## Table of electron affinity, minimum direct gap and mean nearest-neighbour distance, films with (110) faces that contain oxygen

Calculated electron affinity, minimum direct gap and mean nearest-neighbour distance for 10 films with (110) faces that contain oxygen follow. Method: PBEsol, program: VASP.

| crystal | crystal structure | film | electron affinity (eV) | minimum direct gap (eV) | mean nearest-neighbour distance (Å) |
|---|---|---|---|---|---|
| SiCO4(110) | C222_1 | 4.4 Å | 2.281 | 6.43 | 1.4344 |
| ZrHfO4(110) | I4_1/a | 7.1 Å | 2.330 | 3.57 | 2.0061 |
| Ti2N2O(110) | Cmc2_1 | 5.1 Å | 2.580 | 2.32 | 1.8033 |
| LuNbO4(110) | I4_1/amd | 5.0 Å | 3.736 | 3.70 | 1.9026 |
| SiO2(110) | – | 12 Å, O at the surface | 4.106 | 3.89 | 1.7326 |
| ZrSiSeO3(110) | – | 9 Å, Se at the surface | 4.144 | 1.71 | 1.8243 |
| YVO4(110) | I4_1/amd | 5.0 Å | 4.443 | 3.13 | 1.7974 |
| Zr3W2O10(110) | – | 7 Å, W at the surface | 4.654 | 0.38 | 1.9435 |
| CaV2O6(110) | C2/m | 6.8 Å | 4.665 | 2.87 | 1.7515 |
| SnO2(110) | I4_1/amd | 4.3 Å | 5.117 | 1.40 | 1.9813 |

Of all entries, SnO2(110) shows the largest electron affinity (5.117 eV) and SiCO4(110) the smallest (2.281 eV). In most pairs of crystals, the one with the larger minimum direct gap has the smaller electron affinity. Compare SiO2(110) and ZrHfO4(110): minimum direct gap is 3.89 eV and 3.57 eV, electron affinity is 4.106 eV and 2.330 eV. So SiO2(110) has the larger minimum direct gap but the larger electron affinity.